Below are 19 crystals of two elements with their bulk modulus and longitudinal speed of sound. The values come from calculations with r2SCAN, run in VASP. The mean atomic mass comes from the formula, not from the calculations.

```
crystal	bulk modulus (GPa)	mean atomic mass (u)	longitudinal speed of sound (km/s)
SnTe2 (Fd-3m)	24	124.64	2.52
RbF (rock salt)	31	52.23	3.59
LiH (rock salt)	39	3.97	11.09
TlAs (zinc blende)	46	139.65	3.15
Sc2Se3 (Immm)	52	65.37	4.73
YSb (rock salt)	64	105.33	4.47
PbF2 (fluorite)	78	81.73	3.77
SiGe (Cm)	86	50.36	6.61
CdO (wurtzite)	101	64.20	4.31
HfS2 (Pca2_1)	104	80.87	5.01
NdS (rock salt)	113	88.15	5.25
NiF2 (rutile)	130	32.23	6.20
ScRh (CsCl type)	151	73.93	5.57
ZrO2 (P2_1/c)	187	41.07	7.33
NiSi (P2_13)	202	43.39	6.38
WSi2 (I4/mmm)	234	80.00	7.18
RhSi (P2_13)	246	65.50	6.64
GeC3 (P-4m2)	265	27.17	10.60
NbB2 (P6/mmm)	297	38.18	9.18
```

Crystals with a higher longitudinal speed of sound mostly have a higher bulk modulus. The tendency does not hold for LiH and ScRh. The longitudinal speed of sound of LiH is higher (11.09 km/s, against 5.57 km/s for ScRh). Its bulk modulus is lower (39 GPa, against 151 GPa). SiGe and RhSi are close in longitudinal speed of sound (6.61 km/s and 6.64 km/s). They are far apart in bulk modulus (86 GPa and 246 GPa).